I ran LDA (VWN) calculations in FLEUR for 7 crystals of three elements, and the table gives their band gap, effective hole mass and effective electron mass. The crystal structures used here had been relaxed beforehand with r2SCAN.

```json
[
  {"crystal": "CsSnBr3 (cubic perovskite)", "band gap (eV)": 0.4, "hole mass (mₑ)": 0.05, "electron mass (mₑ)": 0.105},
  {"crystal": "B3AsP2 (P3m1)", "band gap (eV)": 1.0, "hole mass (mₑ)": 0.27, "electron mass (mₑ)": 0.310},
  {"crystal": "B3Sb2As (P3m1)", "band gap (eV)": 0.7, "hole mass (mₑ)": 0.22, "electron mass (mₑ)": 0.311},
  {"crystal": "YAlO3 (cubic perovskite)", "band gap (eV)": 2.8, "hole mass (mₑ)": 0.73, "electron mass (mₑ)": 0.447},
  {"crystal": "ZrHf2O6 (P-3m1)", "band gap (eV)": 3.4, "hole mass (mₑ)": 0.71, "electron mass (mₑ)": 0.950},
  {"crystal": "NaCoO2 (R-3m)", "band gap (eV)": 0.8, "hole mass (mₑ)": 3.67, "electron mass (mₑ)": 1.061},
  {"crystal": "NaTaO2 (P6_3/mmc)", "band gap (eV)": 1.4, "hole mass (mₑ)": 0.63, "electron mass (mₑ)": 3.353}
]
```

Of the crystals in the table, NaCoO2 has the largest effective hole mass, at 3.67 mₑ, and CsSnBr3 has the smallest effective hole mass, at 0.05 mₑ. The effective hole mass and the effective electron mass tend to move together in this set: crystals with a larger effective hole mass usually have a larger effective electron mass. Against this trend, YAlO3 has an effective electron mass of 0.447 mₑ, which is smaller than the 3.353 mₑ of NaTaO2, although its effective hole mass of 0.73 mₑ is larger than the 0.63 mₑ of NaTaO2. Crystals that contain oxygen (4 of them) average 1.44 mₑ in effective hole mass, while the others average 0.18 mₑ.